Maximum shift of a host atom and defect formation energy in point defects in crystals that contain strontium, computed values

The table lists 20 point defects in crystals that contain strontium. For each one it gives the maximum shift of a host atom and defect formation energy. All values were calculated with SevenNet-0 in SevenNet 0.13.0.

| crystal | crystal structure | defect | max. shift of a host atom (Å) | defect formation energy (eV) |
|---|---|---|---|---|
| BaSrCd4P4 | C2/m | Ba interstitial, cell of 31 atoms | 3.62 | -0.563 |
| SrC2 | C2/c | Sr interstitial, cell of 25 atoms | 0.86 | 1.592 |
| Ba2SrO3 | P-3m1 | Cu interstitial, cell of 25 atoms | 0.65 | 2.728 |
| BaSrNb2O6 | P4/mmm | H interstitial, cell of 31 atoms | 0.63 | 1.023 |
| Ba3Na2SrLi2H12 | P-4m2 | Li vacancy, cell of 39 atoms | 0.61 | 1.974 |
| Sr2MgH6 | P-3m1 | Li interstitial, cell of 28 atoms | 0.49 | -0.643 |
| Ba2SrTi3O9 | P4mm | O vacancy (site 2 of 6), cell of 29 atoms | 0.38 | 4.844 |
| SrFe2As2 | I4/mmm | As-on-Fe antisite, cell of 25 atoms | 0.31 | 1.368 |
| SrMgSe2 | R-3m | Se vacancy, −1.5% biaxial strain in the (0001) plane, cell of 27 atoms | 0.28 | 2.330 |
| SrSnO3 | Imma | Sr-on-Sn antisite, cell of 30 atoms | 0.23 | 2.294 |
| Sr3Ti2O7 | I4/mmm | O vacancy (site 3 of 3), cell of 47 atoms | 0.21 | 4.523 |
| SrCuO2 | Cmcm | O vacancy (6-fold site), cell of 31 atoms | 0.20 | 3.610 |
| BaSrTi2O6 | P4mm | O vacancy (site 1 of 4), cell of 29 atoms | 0.19 | 4.987 |
| SrTiSeO2 | P4mm | Ti-on-Sr antisite, cell of 30 atoms | 0.17 | 0.673 |
| SrLi2HfGe2 | P-62m | Sr vacancy, cell of 35 atoms | 0.16 | 1.590 |
| Sr3P2O8 | R-3m | Sr vacancy (6-fold site), cell of 51 atoms | 0.13 | 9.311 |
| SrPd2As2 | I4/mmm | Pd vacancy, cell of 24 atoms | 0.09 | 0.742 |
| Sr2AgPtAs2 | P-6m2 | Pt-on-Ag antisite, cell of 24 atoms | 0.07 | -0.701 |
| SrCuSb | P6_3/mmc | Cu vacancy, cell of 23 atoms | 0.06 | 0.263 |
| SrGa2 | P6/mmm | Sr vacancy, cell of 23 atoms | 0.05 | 2.286 |

The maximum shift of a host atom does not tell you much about the defect formation energy here. We see no clear trend. Of the crystals listed, 6 contain barium. Their maximum shift of a host atom averages 1.01 Å, against 0.24 Å for the others. The Ba interstitial in BaSrCd4P4 has the largest maximum shift of a host atom in the table, with 3.62 Å. The Sr vacancy in SrGa2 has the smallest maximum shift of a host atom, with 0.05 Å.